**Overview of the calculated minimum direct gaps of crystals that contain germanium**

The minimum direct gaps reported here for 12 crystals that contain germanium are calculated values. They were obtained with FLEUR MaX-R8.1, using LDA. The crystal structures were relaxed beforehand with rev-vdW-DF2. The mean atomic mass is given for reference and is derived from the chemical formula alone.

| crystal | mean atomic mass (u) | minimum direct gap (eV) |
|---|---|---|
| GeBiSb3Te7 (P3m1) | 128.34 | 0.149 |
| La2GeI2 (R-3m) | 120.85 | 0.308 |
| GeSnSb2Te5 (R3m) | 119.21 | 0.275 |
| GeBi2P2I2 (R-3m) | 115.19 | 0.147 |
| GeBi3SbSe7 (P3m1) | 114.51 | 0.153 |
| YInGe2Te5 (P3m1) | 109.67 | 0.681 |
| GeI2 (CdI2 type) | 108.81 | 1.848 |
| Ge2SnTe2Se (P3m1) | 99.69 | 0.460 |
| Ge2SnTeSe2 (P3m1) | 91.59 | 0.363 |
| GeS (Cmcm) | 52.34 | 0.841 |
| In2Ge2O5 (P-3m1) | 50.54 | 0.381 |
| GeF2 (Pnma) | 36.88 | 4.288 |

- The mean atomic masses and minimum direct gaps in the table are broadly anticorrelated: crystals with a higher mean atomic mass mostly show a smaller minimum direct gap.
- An exception to this trend is GeI2: its mean atomic mass is higher than that of In2Ge2O5 (108.81 u vs 50.54 u), yet its minimum direct gap is larger (1.848 eV vs 0.381 eV).
- The minimum direct gap is largest for GeF2 (4.288 eV) and smallest for GeBi2P2I2 (0.147 eV).

It should be kept in mind that these calculations give no indication of whether all of the crystals can be prepared. Some of them exist only on paper.